The table lists mean nearest-neighbour distance and ionisation energy for 10 films that contain titanium, calculated with PBE in VASP.

| crystal | crystal structure | film | mean nearest-neighbour distance (Å) | ionisation energy (eV) |
|---|---|---|---|---|
| Ti2SO3(100) | – | 9 Å, S at the surface | 1.9706 | 6.3 |
| KLaTi2O6(100) | I-42m | 11.1 Å | 2.0065 | 5.9 |
| HfTiO4(001) | P2_1/c | 10.4 Å | 1.9062 | 6.6 |
| TiNiO3(0001) | R-3 | 13.8 Å | 1.8938 | 6.9 |
| TiSnO4(010) | Cmmm | 10.1 Å | 1.9843 | 7.1 |
| TiO2(010) | Pbca | 13.9 Å | 1.8798 | 7.7 |
| MgTiO3(100) | C2/m | 12.7 Å | 1.8722 | 7.6 |
| TiGeO4(100) | Cmmm | 6.5 Å | 1.8437 | 7.8 |
| ZrTiO4(100) | C2/m | 10.4 Å | 1.9447 | 6.1 |
| CaTi2O5(010) | Pmmn | 11.8 Å | 1.8876 | 6.7 |

Of all entries, KLaTi2O6(100) shows the largest mean nearest-neighbour distance (2.0065 Å) and TiGeO4(100) the smallest (1.8437 Å). In most pairs of crystals, the one with the higher ionisation energy has the smaller mean nearest-neighbour distance. An exception: TiSnO4(010) has a higher ionisation energy than HfTiO4(001) (7.1 eV, 6.6 eV), while its mean nearest-neighbour distance of 1.9843 Å is larger than the 1.9062 Å of HfTiO4(001).